## Effective electron mass, mean nearest-neighbour distance and density computed for crystals that contain strontium

The table lists the effective electron mass, mean nearest-neighbour distance and density of 8 crystals that contain strontium. All values were calculated with LDA in GPAW.

| crystal | structure | electron mass (mₑ) | mean nearest-neighbour distance (Å) | density (g/cm³) |
|---|---|---|---|---|
| SrMoO4 | I4_1/a | 2.250 | 1.8777 | 5.0 |
| BaSrZnMoO6 | F-43m | 1.438 | 2.0894 | 6.5 |
| SrHfTiPbO6 | I-4 | 0.778 | 2.0839 | 8.3 |
| BaSrTi2O6 | Fm-3m | 0.531 | 2.1147 | 5.8 |
| SrF2 | fluorite | 0.502 | 2.4503 | 4.6 |
| BaSr2Zn3O6 | C2 | 0.366 | 2.0341 | 5.6 |
| SrSe | rock salt | 0.363 | 3.0670 | 4.8 |
| NaSrP | P-62m | 0.249 | 2.9520 | 3.3 |

- The data show a tendency for the effective electron mass and the mean nearest-neighbour distance to move in opposite directions. A crystal with a larger effective electron mass mostly has a smaller mean nearest-neighbour distance.
- BaSrZnMoO6 runs against this tendency when compared with BaSr2Zn3O6. Its effective electron mass is larger, with 1.438 mₑ as opposed to 0.366 mₑ. Its mean nearest-neighbour distance, however, is larger, with 2.0894 Å as opposed to 2.0341 Å.
- BaSr2Zn3O6 and SrSe have nearly the same effective electron mass, 0.366 mₑ and 0.363 mₑ. Their mean nearest-neighbour distances differ clearly, at 2.0341 Å and 3.0670 Å.